# The volume per atom, band gap and lattice parameter b of crystals of space group Immm that contain nitrogen

Calculations with rev-vdW-DF2 in CP2K yield the volume per atom, band gap and lattice parameter b for 6 crystals of space group Immm that contain nitrogen. These values make up the table. Unlike the other columns, the mean atomic mass requires no calculation beyond the formula.

| crystal | mean atomic mass (u) | volume per atom (Å³) | band gap (eV) | b (Å) |
|---|---|---|---|---|
| YSc2N3 | 36.81 | 12.5 | 0.0 | 4.66 |
| ZrTi2N3 | 38.16 | 10.5 | 0.0 | 4.39 |
| ZrHf4N5 | 87.52 | 11.6 | 0.0 | 4.53 |
| YIn2N3 | 60.09 | 13.6 | 0.2 | 4.85 |
| YGa2N3 | 45.06 | 11.6 | 0.7 | 4.71 |
| YAl2N3 | 30.82 | 10.8 | 1.3 | 4.62 |

Where the lattice parameter b is larger, the volume per atom is usually larger too. The tendency does not hold for YGa2N3 and YSc2N3. Although the lattice parameter b is larger for YGa2N3, at 4.71 Å compared with 4.66 Å, its volume per atom of 11.6 Å³ is smaller than the 12.5 Å³ of YSc2N3. Down the group, the lattice parameter b increases without interruption: YAl2N3 4.62 Å, YGa2N3 4.71 Å, YIn2N3 4.85 Å.